We calculate the distance to the site's neighbours and change in volume per atom of 6 point defects in crystals that contain nitrogen with SevenNet-0, using SevenNet, and collect the results in the table below.

```
crystal    crystal structure                      defect  mean distance to neighbours (Å)  change in volume (%)
Al3InN4                Pm-3m                     3.12% C                            2.152                  0.42
BN                  wurtzite  Si-doped, cell of 36 atoms                            1.682                  2.22
HfTi4N5                 C2/m   O-doped, cell of 30 atoms                            2.210                  0.06
HfTi2N3                 Immm                     16.7% P                            2.395                  7.88
Zr2Hf2C3N               R-3m  Bi-doped, cell of 32 atoms                            2.497                  2.39
Th2SeN2               I4/mmm  As-doped, cell of 25 atoms                            3.812                  0.17
```

The change in volume per atom goes up and down with no clear dependence on the distance to the site's neighbours. The 3 crystals that contain hafnium have a mean change in volume per atom of 3.44 %. The others average 0.94 %.